For 6 crystals of space group I-42m that contain tin, we calculated the density and mean nearest-neighbour distance with LDA, using VASP. The results are collected in the table that follows. Only the mean atomic mass does not come from the calculations, since it is determined by the formula.

```
crystal     mean atomic mass (u)  density (g/cm³)  mean nearest-neighbour distance (Å)
Si7Sn                         39             3.08                                 2.37
Cu2ZnSnS4                     55             4.81                                 2.28
Be2SiSnN4                     28             4.88                                 1.79
Cu2ZnSnSe4                    78             5.90                                 2.40
CdCu2SnSe4                    84             5.98                                 2.43
Cu2HgSnSe4                    95             6.72                                 2.43
```

There is a general tendency in the table for a larger mean nearest-neighbour distance to go along with a higher mean atomic mass. One exception is Si7Sn. Its mean nearest-neighbour distance of 2.37 Å is larger than the 2.28 Å of Cu2ZnSnS4, but its mean atomic mass, at 39 u, is lower than that of Cu2ZnSnS4, at 55 u.